We calculated volume per atom, formation energy and density for 13 crystals that contain cobalt. The runs used WC in SIESTA 5.4.2. Results are in the table.

| crystal | structure | volume per atom (Å³) | formation energy (eV/atom) | density (g/cm³) |
|---|---|---|---|---|
| Rb2Co3S4 | Fmmm | 21.2 | −0.780 | 4.146 |
| Li2FeCoP2 | P-4m2 | 12.9 | −0.708 | 4.077 |
| Li2CrCoP2 | P-4m2 | 13.6 | −0.639 | 3.791 |
| Co3Ni2Si10 | I4/mmm | 12.8 | −0.520 | 4.982 |
| Al2CoNi | P2_1 | 12.0 | −0.516 | 5.929 |
| Co3Ge2S2 | R-3m | 13.4 | −0.351 | 6.827 |
| Al2CoAg | P4/mmm | 13.8 | −0.339 | 6.625 |
| TaNbCo6 | P4/mmm | 11.6 | −0.233 | 11.198 |
| TaCo6W | P-6m2 | 11.4 | −0.202 | 13.104 |
| FeCo3 | Pmmm | 10.7 | 0.023 | 9.035 |
| MnCo2 | CdI2 type | 10.1 | 0.053 | 9.499 |
| CdCoSb4 | P2_1/c | 23.4 | 0.061 | 7.779 |
| CoCuW6 | Pm-3 | 14.7 | 0.219 | 17.291 |

Crystals with a higher density mostly have a higher formation energy as well. TaNbCo6 and CdCoSb4 go against this. TaNbCo6 has the higher density (11.198 g/cm³ against 7.779 g/cm³), yet its formation energy is lower: −0.233 eV/atom against 0.061 eV/atom. The formation energy ranges from −0.780 eV/atom for Rb2Co3S4 to 0.219 eV/atom for CoCuW6.